## Calculated elastic constant C12 and elastic constant C33 of crystals that contain zinc

The table below lists the elastic constant C12 and elastic constant C33 of 7 crystals that contain zinc, as calculated with SevenNet-l3i5 in SevenNet.

```
crystal,structure,C12 (GPa),C33 (GPa)
Na4ZnTe2Cl2,I4/mmm,24.4,17.60
MgZnCd2Te4,P3m1,29.2,62.85
ZnHgTeSe,P3m1,33.8,72.04
Zn5HgTe6,P3m1,29.8,79.62
Zn3Co,P4_2/mnm,87.1,113.53
MgHfZn3O6,R3m,126.4,167.83
TiZn2SiO6,P4/mmm,175.0,307.81
```

The table shows a tendency for elastic constant C33 and elastic constant C12 to increase together, though not without exceptions. This does not hold for Zn5HgTe6 and ZnHgTeSe. The elastic constant C33 is 79.62 GPa for Zn5HgTe6 and 72.04 GPa for ZnHgTeSe, while the elastic constant C12 is 29.8 GPa and 33.8 GPa, so the elastic constant C12 of Zn5HgTe6 is lower. The values of elastic constant C33 are bounded by those of TiZn2SiO6 and Na4ZnTe2Cl2, at 307.81 GPa and 17.60 GPa respectively.